A comparison of density, volume per atom and elastic constant C33 across crystals of space group P6_3/mmc

This table summarizes calculated values of density, volume per atom and elastic constant C33 for 10 crystals of space group P6_3/mmc. Each value comes from PET-OMAD-S, as implemented in UPET.

| crystal | density (g/cm³) | volume per atom (Å³) | C33 (GPa) |
|---|---|---|---|
| LiAlC | 2.155 | 11.8 | 41.95 |
| Li3Sb | 3.078 | 19.2 | 74.22 |
| Mg2Sn | 4.133 | 22.4 | 73.30 |
| Ti2GaB | 5.111 | 14.3 | 183.85 |
| ScInO3 | 5.418 | 12.7 | 246.98 |
| KNbO2 | 5.478 | 12.4 | 286.19 |
| NaNbO2 | 5.648 | 10.9 | 219.87 |
| LiNbO2 | 5.825 | 9.4 | 254.52 |
| AlSn2N | 6.363 | 18.2 | 80.67 |
| V4InC3 | 6.820 | 10.8 | 330.48 |

Of all entries, V4InC3 shows the highest elastic constant C33 and LiAlC the lowest. In most cases, a crystal with a higher density than another also has a higher elastic constant C33. Not every pair follows this pattern. Although AlSn2N has a higher density than ScInO3, 6.363 g/cm³ versus 5.418 g/cm³, its elastic constant C33 of 80.67 GPa is lower than that of ScInO3, which is 246.98 GPa. When one element is replaced by the next down its group of the periodic table, the elastic constant C33 does not change in one direction throughout: LiNbO2 254.52 GPa, NaNbO2 219.87 GPa, KNbO2 286.19 GPa. If we separate the 4 crystals that contain oxygen from the rest, their mean elastic constant C33 is 251.89 GPa, against 130.75 GPa for the others.